Point defects in crystals that contain scandium: calculated change in volume per atom and distance to the site's neighbours

The table contains 8 point defects in crystals that contain scandium. For each crystal it shows the change in volume per atom and distance to the site's neighbours, calculated with PBEsol in VASP.

```
crystal	crystal structure	defect	change in volume (%)	mean distance to neighbours (Å)
ScInO3	R-3	8.33% Cl	6.878	2.72
ScP	rock salt	Ge-doped, cell of 32 atoms	0.660	2.68
YSc2N3	I4/mmm	Mg-doped, cell of 30 atoms	0.013	2.37
Y2Sc2InN5	R3m	Pb-doped, cell of 40 atoms	0.467	2.35
ScIn3N4	Pm-3m	6.25% C	0.532	2.30
CuScO2	P6_3/mmc	25% P	10.710	2.12
ScAl3O6	R3	16.7% N	2.503	2.00
ScHF2	P4/mmm	25% O	-4.383	1.51
```

Among these crystals, the distance to the site's neighbours ranges from 1.51 Å for ScHF2 with 25% O to 2.72 Å for ScInO3 with 8.33% Cl. For these crystals, the change in volume per atom and the distance to the site's neighbours are not related in any obvious way.